# Values of transverse speed of sound, longitudinal speed of sound and bulk modulus in a set of crystals that contain germanium

We calculated the transverse speed of sound, longitudinal speed of sound and bulk modulus of 11 crystals that contain germanium with PET-OMat-S, using UPET 0.3.1, and list them in the following table.

| crystal | structure | transverse speed of sound (km/s) | longitudinal speed of sound (km/s) | bulk modulus (GPa) |
|---|---|---|---|---|
| Si3Ge2Pb3C4 | Cm | 2.0 | 4.0 | 74.5 |
| GaIr2Ge | Pmc2_1 | 2.1 | 4.3 | 177.2 |
| LiGaGe | half-Heusler | 2.6 | 4.4 | 47.6 |
| Mn6GaGe | P4/mmm | 2.7 | 5.3 | 142.5 |
| Ga2Ni9Ge | P-3m1 | 3.0 | 5.7 | 182.7 |
| ZrHf2Ge2O10 | R3m | 3.0 | 6.3 | 226.6 |
| YMgGe | P6_3/mmc | 3.0 | 5.0 | 62.2 |
| BeGeAs2 | I-42d | 3.2 | 5.3 | 67.0 |
| Fe4Co2SiGe | P-4m2 | 3.4 | 6.5 | 215.8 |
| Si7Ge | P-4m2 | 4.7 | 7.8 | 83.7 |
| SiGe5C6 | P31m | 5.2 | 8.2 | 166.9 |

The highest longitudinal speed of sound in the table belongs to SiGe5C6 (8.2 km/s), the lowest longitudinal speed of sound to Si3Ge2Pb3C4 (4.0 km/s). Crystals with a higher longitudinal speed of sound tend to have a higher transverse speed of sound as well. ZrHf2Ge2O10 runs against this trend: its longitudinal speed of sound is higher than that of BeGeAs2 (6.3 km/s against 5.3 km/s), yet its transverse speed of sound is lower (3.0 km/s against 3.2 km/s). A mean longitudinal speed of sound of 6.6 km/s holds for the 4 crystals that contain silicon, compared with 5.2 km/s for the remaining ones.